The table below gives the net spin moments per atom of 6 crystals of space group I-4m2, calculated with PBEsol+U in VASP. Before these calculations, the crystal structures were relaxed with PBEsol. The column of mean atomic mass follows directly from each formula rather than from the calculations.

\begin{tabular}{lrr}
\hline
crystal & mean atomic mass (u) & net moment per atom (μB) \\
\hline
ZrVN2Cl & 41 & 0.0 \\
NbRuO4 & 43 & 0.0 \\
TiNbO4 & 34 & 0.1 \\
TiVO4 & 27 & 0.2 \\
VSbO4 & 39 & 0.3 \\
ErNbO4 & 54 & 0.5 \\
\hline
\end{tabular}

Judged from this table, net spin moment per atom and mean atomic mass are not related in any obvious manner.